The calculations used r2SCAN as implemented in the unnamed code. They were carried out for 17 crystals of space group Pm-3m. The table gives the resulting density and Poisson's ratio.

| crystal | density (g/cm³) | Poisson's ratio |
|---|---|---|
| Ti4Fe8SnC3 | 7.74 | 0.4388 |
| La4Bi3Sb | 7.41 | 0.2563 |
| Zr4CN3 | 7.07 | 0.2317 |
| HfTa3C4 | 14.02 | 0.1997 |
| CsRb3F4 | 4.07 | 0.3052 |
| La3YN | 6.00 | 0.2711 |
| CsRb3H4 | 2.85 | 0.2148 |
| ZnCd3O4 | 7.85 | 0.3389 |
| CaB6 | 2.46 | 0.2519 |
| Pb4SeS3 | 7.59 | 0.2664 |
| Ti4Fe8Sn3C | 8.33 | 0.2892 |
| V4N3O | 6.24 | 0.3280 |
| Cd3PbTe4 | 7.36 | 0.2908 |
| Y3MgN | 4.36 | 0.2224 |
| K4ICl3 | 2.30 | 0.2694 |
| Ca3VSe4 | 4.15 | 0.2203 |
| SnPb3S4 | 6.88 | 0.2682 |

The highest density in the table belongs to HfTa3C4, with 14.02 g/cm³. The lowest belongs to K4ICl3, with 2.30 g/cm³. In this table, the Poisson's ratio does not follow the density in any clear way. Taken together, the 4 crystals that contain carbon average 9.29 g/cm³ in density. The remaining crystals average 5.35 g/cm³. A similar density does not imply a similar Poisson's ratio. Ti4Fe8SnC3 has 7.74 g/cm³ and ZnCd3O4 has 7.85 g/cm³. The Poisson's ratios are 0.4388 and 0.3389.